# Computed values of surface energy and work function for films with (001) faces

Calculated values of the surface energy and work function are given below for 12 films with (001) faces. They were obtained with r2SCAN, using GPAW.

| crystal | crystal structure | film | surface energy (J/m²) | work function (eV) |
|---|---|---|---|---|
| YSb(001) | rock salt | 9.2 Å | 0.6 | 3.844 |
| YSe(001) | rock salt | 14.2 Å | 0.5 | 2.769 |
| Ge(001) | Pm-3m | 8.1 Å | 0.5 | 4.533 |
| Ti4VN5(001) | Immm | 7.4 Å | 3.0 | 2.940 |
| BeAu(001) | P2_13 | 4.7 Å | 1.0 | 4.721 |
| CuP2(001) | P2_1/c | 3.4 Å | 1.0 | 5.374 |
| HfGe2(001) | Cmcm | 5.6 Å | 1.4 | 4.308 |
| Al5Ni(001) | P2/m | 6.6 Å | 0.9 | 4.126 |
| CuAgAu2Sn2(001) | Immm | 20.3 Å | 0.7 | 4.649 |
| YC2(001) | I4/mmm | 9.2 Å | 1.2 | 4.271 |
| Ni2Cu3(001) | C2/m | 11.8 Å | 2.6 | 4.550 |
| HfN(001) | rock salt | 9.0 Å | 1.7 | 2.160 |

No clear relation between the surface energy and the work function can be discerned in this table.